## Calculated band gaps of crystals that contain sulfur

For 9 crystals that contain sulfur, the table shows band gaps. These are results of TPSS calculations run in VASP 6.6.1. Relaxation of the structures was done first, with r2SCAN+rVV10. Mean atomic mass is not a calculated result. It follows from the formula.

<table>
<tr><th>crystal</th><th>band gap (eV)</th><th>mean atomic mass (u)</th></tr>
<tr><td>AlAgSb2S5 (P3m1)</td><td>0.00</td><td>59.85</td></tr>
<tr><td>TiSn2Se4S2 (P-3m1)</td><td>0.18</td><td>73.92</td></tr>
<tr><td>Ge2Sn2Se3S (Pm)</td><td>0.56</td><td>81.46</td></tr>
<tr><td>Hf2TiSe4S2 (P-3m1)</td><td>0.00</td><td>87.21</td></tr>
<tr><td>PbSnS2 (Amm2)</td><td>0.66</td><td>97.51</td></tr>
<tr><td>Sn2Te2SeS (P3m1)</td><td>0.00</td><td>100.61</td></tr>
<tr><td>In4GeTe6S (P-3m1)</td><td>0.00</td><td>110.80</td></tr>
<tr><td>GeSb4Te6S (P-3m1)</td><td>0.27</td><td>113.11</td></tr>
<tr><td>W2Te2SeS (P3m1)</td><td>0.50</td><td>122.32</td></tr>
</table>

No clear pattern links the band gap to the mean atomic mass among these crystals.